## Crystals of space group R3m: volume per atom and elastic constant C12

We report the volume per atom and elastic constant C12 of 8 crystals of space group R3m, calculated at the PET-OMat-S level with UPET.

```
crystal      volume per atom (Å³)  C12 (GPa)
TiNbWC2                     12.27      112.6
Ni4CuAgSn2                  14.20      118.6
HfNbSiC                     14.99      108.9
ZnBe3SeS3                   16.59       43.7
In7As3P4                    27.79       33.8
ZnHgTeSe                    30.14       27.9
Al2In3Sb4As                 32.51       28.9
GaIn4Sb5                    35.29       28.0
```

Where the elastic constant C12 is higher, the volume per atom is usually smaller. This does not hold for Ni4CuAgSn2 and TiNbWC2: Ni4CuAgSn2 has the higher elastic constant C12 (118.6 GPa against 112.6 GPa), but its volume per atom is larger (14.20 Å³ against 12.27 Å³).

Elastic constants C12 range from 27.9 GPa for ZnHgTeSe to 118.6 GPa for Ni4CuAgSn2. On average, elastic constant C12 is 30.2 GPa for the 3 crystals that contain indium and 82.3 GPa for the rest.